Using PW91 within SIESTA, we calculated the maximum atomic spin moments of 15 crystals that contain iron. The results are collected in the table. Structural relaxation preceded the present calculations and was carried out with PBEsol. The mean atomic mass requires no calculation and is obtained from the chemical formula.

```
crystal                    max. spin moment of an atom (μB)  mean atomic mass (u)
Ta4Fe2IrOs (R-3m)                                     1.840                   152
FeIr2MoB2 (Pmn2_1)                                    2.417                    93
FeNiSn2 (P6/mmm)                                      2.026                    88
Fe2Co3Pt (Pmm2)                                       2.708                    81
Fe4Co6NiPt (Fmm2)                                     2.628                    69
Fe3Co3Ni4Pd2 (Cm)                                     2.707                    66
GaFe3 (P6_3/mmc)                                      2.231                    59
Ba2NbFeO6 (P4/mmm)                                    3.502                    52
LaFeO3 (cubic perovskite)                             2.573                    49
MnFe3N (P4/mmm)                                       2.967                    47
BaFe2SnO6 (P4/mmm)                                    2.832                    46
Y2Fe2S3O3 (P-4m2)                                     2.100                    43
FeO (rock salt)                                       3.641                    36
ZnFe2O4 (spinel)                                      3.904                    34
FeAl2O4 (spinel)                                      3.557                    25
```

A higher mean atomic mass is, for the most part, accompanied by a smaller maximum atomic spin moment. This tendency is not without exceptions. Although Fe2Co3Pt has the higher mean atomic mass (81 u against 43 u for Y2Fe2S3O3), its maximum atomic spin moment of 2.708 μB is larger than that of Y2Fe2S3O3, 2.100 μB. The maximum atomic spin moment ranges from 1.840 μB for Ta4Fe2IrOs to 3.904 μB for ZnFe2O4. For the 7 entries that contain oxygen, the mean maximum atomic spin moment amounts to 3.158 μB, as against 2.441 μB for the rest.